The table listed the maximum zone-centre phonon frequency without LO shift, Debye temperature and shear modulus of 10 crystals of three elements, calculated with PBEsol in VASP 6.6.1. The mean atomic mass came from the formula alone and needed no calculation.

| crystal | max. phonon at Γ, no LO shift (cm⁻¹) | mean atomic mass (u) | elastic Debye temperature (K) | shear modulus (GPa) |
|---|---|---|---|---|
| IrWO4 (Cmmm) | 753 | 73.34 | 435.2 | 92.04 |
| AlInSe3 (R3c) | 287 | 75.74 | 267.9 | 28.68 |
| Si4SnC5 (P3m1) | 915 | 29.11 | 872.0 | 152.15 |
| LiTiO2 (I4_1/amd) | 516 | 21.70 | 913.3 | 136.20 |
| AlGa4Sb5 (Imm2) | 315 | 91.47 | 260.5 | 30.78 |
| Rb3BrO (Pm-3m) | 182 | 70.46 | 183.1 | 11.26 |
| HfWSi (Pnma) | 421 | 130.14 | 385.0 | 115.26 |
| YCo2B2 (I4/mmm) | 612 | 45.68 | 608.7 | 115.57 |
| NbCoSb (half-Heusler) | 232 | 91.20 | 354.7 | 66.33 |
| AgPtW2 (Pmm2) | 210 | 167.66 | 317.4 | 100.98 |

- The table showed a tendency for crystals of higher Debye temperature to have a higher shear modulus.
- An exception was IrWO4: its Debye temperature of 435.2 K was higher than the 385.0 K of HfWSi, yet its shear modulus, 92.04 GPa, was lower than that of HfWSi, 115.26 GPa.
- Of the crystals listed, Si4SnC5 had the highest shear modulus, 152.15 GPa, and Rb3BrO had the lowest shear modulus, 11.26 GPa.